## Films that contain aluminium, calculated density of states near the Fermi level, work function and surface energy

We ran r2SCAN calculations in the unnamed plane-wave code for 8 films that contain aluminium and report their density of states near the Fermi level, work function and surface energy in the following table.

```
crystal         crystal structure    film  DOS within 0.2 eV of the Fermi level (states/eV per atom)  work function (eV)  surface energy (J/m²)
Al2CoNi(110)               P4/mmm   7.9 Å                                                      0.591                 4.9                    2.0
Al2NiRu(110)               P4/mmm  12.6 Å                                                      0.429                 4.8                    2.2
Al2NiPt(100)               I4/mmm  10.4 Å                                                      0.386                 4.8                    1.5
TiNbAlC(11-20)              P-6m2   7.6 Å                                                      0.540                 3.4                    2.7
Al2CoIr(110)              Heusler   4.1 Å                                                      0.926                 4.9                    2.4
Al2Co(001)                 I4/mmm   4.1 Å                                                      1.235                 3.8                    1.7
AlNiCu2(110)                F-43m  10.1 Å                                                      0.460                 4.9                    1.8
AlCuAg(100)                  Imm2   9.1 Å                                                      0.374                 4.3                    1.5
```

The density of states near the Fermi level does not follow the work function in any clear way in this set. The 4 crystals that contain nickel have a mean work function of 4.8 eV, the others one of 4.1 eV.